### Maximum atomic spin moment and maximum gap near the Fermi level computed for a set of point defects in crystals that contain oxygen

Each of the 12 point defects in crystals that contain oxygen in the table was calculated with rev-vdW-DF2 in VASP 6.6.1, and the table gives the resulting maximum atomic spin moment and maximum gap near the Fermi level. Before these calculations, all structures were relaxed with r2SCAN.

```
crystal    crystal structure                             defect  max. spin moment of an atom (μB)  max. gap near the Fermi level (eV)
BiFeO3                   R3c         Be-doped, cell of 40 atoms                              3.60                                 0.4
Y2Zr2O7                Fd-3m       Zr vacancy, cell of 43 atoms                              0.51                                 2.2
MgZn2O3                 P3m1         Ag-doped, cell of 48 atoms                              0.28                                 0.9
LuScSi2O7                 C2  Lu interstitial, cell of 34 atoms                              0.21                                 3.6
Sn2O3                      –  Bi-doped, sheet, cell of 30 atoms                              0.20                                 2.1
SiO2                   I-42d         Bi-doped, cell of 48 atoms                              0.16                                 3.9
CaSnO3                   R-3                             25% Ga                              0.15                                 3.2
AlAgO2                  R-3m         Hg-doped, cell of 28 atoms                              0.14                                 1.1
TiZnO3                   R-3         Ga-doped, cell of 40 atoms                              0.13                                 2.9
Na2O            antifluorite       Na vacancy, cell of 47 atoms                              0.11                                 2.1
ThO2                fluorite          F-doped, cell of 24 atoms                              0.07                                 4.2
Ag3SeNO3                 R3c         Ge-doped, cell of 32 atoms                              0.00                                 0.5
```

The maximum atomic spin moment and the maximum gap near the Fermi level vary largely independently of one another across the table.